## Results for crystals that contain scandium: longitudinal speed of sound and volume per atom

This table holds longitudinal speed of sound and volume per atom of 12 crystals that contain scandium, each computed with PBEsol using the unnamed plane-wave code. These calculations do not show whether all of these crystals can be made, and some exist only on paper.

```json
[
  {"crystal": "ScPSe2S2", "structure": "C2", "longitudinal speed of sound (km/s)": 3.725, "volume per atom (Å³)": 23.9},
  {"crystal": "Y3ScPt4Bi4", "structure": "P-43m", "longitudinal speed of sound (km/s)": 3.833, "volume per atom (Å³)": 24.0},
  {"crystal": "YScAg2S4", "structure": "Cmm2", "longitudinal speed of sound (km/s)": 4.937, "volume per atom (Å³)": 19.7},
  {"crystal": "Sc2Zn4FeGe2", "structure": "I4/mmm", "longitudinal speed of sound (km/s)": 5.108, "volume per atom (Å³)": 16.4},
  {"crystal": "Y4ScAs5", "structure": "I4/m", "longitudinal speed of sound (km/s)": 5.291, "volume per atom (Å³)": 23.0},
  {"crystal": "Sc3CoCu2", "structure": "P-3m1", "longitudinal speed of sound (km/s)": 5.464, "volume per atom (Å³)": 15.8},
  {"crystal": "BaScAlB2O7", "structure": "R3", "longitudinal speed of sound (km/s)": 6.100, "volume per atom (Å³)": 16.0},
  {"crystal": "Sc2GeO5", "structure": "C2/c", "longitudinal speed of sound (km/s)": 7.640, "volume per atom (Å³)": 12.6},
  {"crystal": "YSc2InN4", "structure": "I-4m2", "longitudinal speed of sound (km/s)": 7.782, "volume per atom (Å³)": 12.3},
  {"crystal": "ScZnAlO4", "structure": "Imma", "longitudinal speed of sound (km/s)": 8.010, "volume per atom (Å³)": 10.6},
  {"crystal": "YSc4GaN6", "structure": "Cmmm", "longitudinal speed of sound (km/s)": 8.731, "volume per atom (Å³)": 11.5},
  {"crystal": "Sc4AlN5", "structure": "I4/m", "longitudinal speed of sound (km/s)": 10.017, "volume per atom (Å³)": 10.6}
]
```

Mean volume per atom: 11.5 Å³ for the 3 crystals that contain nitrogen, 18.0 Å³ for the rest. Crystals with a larger volume per atom mostly have a lower longitudinal speed of sound. Not every pair follows this. For Y3ScPt4Bi4 the volume per atom is 24.0 Å³, for ScPSe2S2 it is 23.9 Å³, yet the longitudinal speed of sound of Y3ScPt4Bi4, at 3.833 km/s, is higher than the 3.725 km/s of ScPSe2S2.